### Table of substitution energy, distance to the site's neighbours, change in volume per atom and maximum gap near the Fermi level for aluminium-doped crystals

The table below lists the substitution energy, distance to the site's neighbours, change in volume per atom and maximum gap near the Fermi level of 9 aluminium-doped crystals, which we calculate with r2SCAN+rVV10 in the unnamed code.

```
crystal     crystal structure                      defect  substitution energy (eV)  mean distance to neighbours (Å)  change in volume (%)  max. gap near the Fermi level (eV)
Ga2Te5                   I4/m  Al-doped, cell of 56 atoms                      -0.3                           2.6441                   0.1                               1.175
WSe2                 P6_3/mmc  Al-doped, cell of 24 atoms                       2.6                           2.5312                   1.4                               0.741
CuIrGeS4                 Imma  Al-doped, cell of 28 atoms                      -1.5                           2.3908                  -0.1                               0.791
BaCuSi2P3              P2_1/m  Al-doped, cell of 28 atoms                       0.1                           2.3856                   0.2                               0.379
Mg3ZnO4                 Pm-3m  Al-doped, cell of 64 atoms                      -1.2                           1.9448                   0.5                               2.877
GaN                  wurtzite  Al-doped, cell of 48 atoms                      -1.9                           1.8925                  -0.3                               2.454
MgZnGeSnO6                 R3  Al-doped, cell of 40 atoms                      -1.5                           1.8686                  -0.3                               2.932
Mg2Zn5O7                  R3m  Al-doped, cell of 42 atoms                       0.0                           1.8017                   0.1                               1.024
Y2CN2O2              P6_3/mmc  Al-doped, cell of 42 atoms                       3.8                           1.6931                   2.6                               2.897
```

Crystals with a larger change in volume per atom mostly have a higher substitution energy as well. Compare Al-doped Mg3ZnO4 with Al-doped Mg2Zn5O7: Al-doped Mg3ZnO4 has the larger change in volume per atom, 0.5 % against 0.1 %, while its substitution energy of -1.2 eV is lower than the 0.0 eV of Al-doped Mg2Zn5O7.